## Calculated band gaps for crystals that contain tellurium

Calculations with G0W0@PBE in VASP give the band gaps shown here. The set holds 16 crystals that contain tellurium. The structures were relaxed beforehand with LDA, a different method. One column is different. The mean atomic mass comes from the formula, not from the calculations.

| crystal | band gap (eV) | mean atomic mass (u) |
|---|---|---|
| Rb2TeBr6 (Fm-3m) | 2.73 | 86.44 |
| ZnTe (wurtzite) | 2.47 | 96.49 |
| CdTe (wurtzite) | 1.58 | 120.00 |
| Rb2TeCl6 (Fm-3m) | 3.74 | 56.80 |
| Tl2TeCl6 (Fm-3m) | 3.32 | 83.23 |
| Mg4Te3Se (P3m1) | 3.35 | 69.87 |
| Rb2TeBr3Cl3 (Fmm2) | 3.07 | 71.62 |
| MgZnTe2 (R3m) | 2.55 | 86.22 |
| Cs2TeCl6 (Fm-3m) | 3.86 | 67.35 |
| KTlTeCl6 (F-43m) | 3.46 | 64.86 |
| LiAlTe2 (R-3m) | 0.76 | 72.28 |
| ZnCdTe2 (P-4m2) | 1.91 | 108.25 |
| BaTe (rock salt) | 2.49 | 132.47 |
| GeTe (R3m) | 0.38 | 100.11 |
| YInAg2Te4 (I-4) | 1.77 | 116.23 |
| Zn2TeSe (P3m1) | 1.51 | 84.33 |

Cs2TeCl6 has the largest band gap in the table, at 3.86 eV. GeTe has the smallest band gap, at 0.38 eV. As a rule, a higher mean atomic mass goes with a smaller band gap. Some crystals may not follow it. Take BaTe and LiAlTe2. BaTe has the higher mean atomic mass, 132.47 u against 72.28 u. But its band gap is larger, 2.49 eV against 0.76 eV. A mean band gap of 3.49 eV holds for the 5 crystals that contain chlorine. The remaining crystals average 1.95 eV. By mean atomic mass, Rb2TeBr3Cl3 and LiAlTe2 are almost equal (71.62 u and 72.28 u). By band gap, they are not: 3.07 eV against 0.76 eV.